# Point defects in crystals that contain zinc and their maximum gap near the Fermi level and defect formation energy

We calculated the maximum gap near the Fermi level and defect formation energy of 9 point defects in crystals that contain zinc at the PBEsol level with GPAW. The values are listed in the table below.

| crystal | crystal structure | defect | max. gap near the Fermi level (eV) | defect formation energy (eV) |
|---|---|---|---|---|
| Rb2CaZnF6 | P4/mmm | F vacancy (next to 1 Zn), cell of 29 atoms | 2.75 | 5.6 |
| MgZn3O4 | Pm | O vacancy (site 1 of 4), cell of 31 atoms | 2.18 | 3.8 |
| Zn3CdSe2S2 | Cmm2 | S vacancy, cell of 31 atoms | 1.71 | 3.2 |
| Zn2SeS | P3m1 | Zn vacancy (next to 3 S and 1 Se), cell of 35 atoms | 1.66 | 3.5 |
| ZnTe | wurtzite | Te vacancy, cell of 35 atoms | 1.45 | 3.2 |
| ZnCd3S4 | P3m1 | Cd vacancy (site 2 of 3), cell of 31 atoms | 1.26 | 3.9 |
| ZnCdTe2 | P-4m2 | Zn vacancy, cell of 31 atoms | 0.94 | 2.3 |
| NaZnAs | P4/nmm | Zn vacancy, +2.25% biaxial strain in the (001) plane, cell of 23 atoms | 0.39 | 1.3 |
| ZnHg2Te3 | C2 | Zn vacancy, cell of 23 atoms | 0.35 | 1.5 |

There is a broad tendency for the maximum gap near the Fermi level to increase with the defect formation energy: entries with a higher defect formation energy mostly show a larger maximum gap near the Fermi level. The Cd vacancy in ZnCd3S4 and the S vacancy in Zn3CdSe2S2 depart from this trend: the Cd vacancy in ZnCd3S4 has the higher defect formation energy (3.9 eV against 3.2 eV), yet its maximum gap near the Fermi level is smaller (1.26 eV against 1.71 eV).

Defect energies are reported for neutral defects, with atoms exchanged with the pure elements.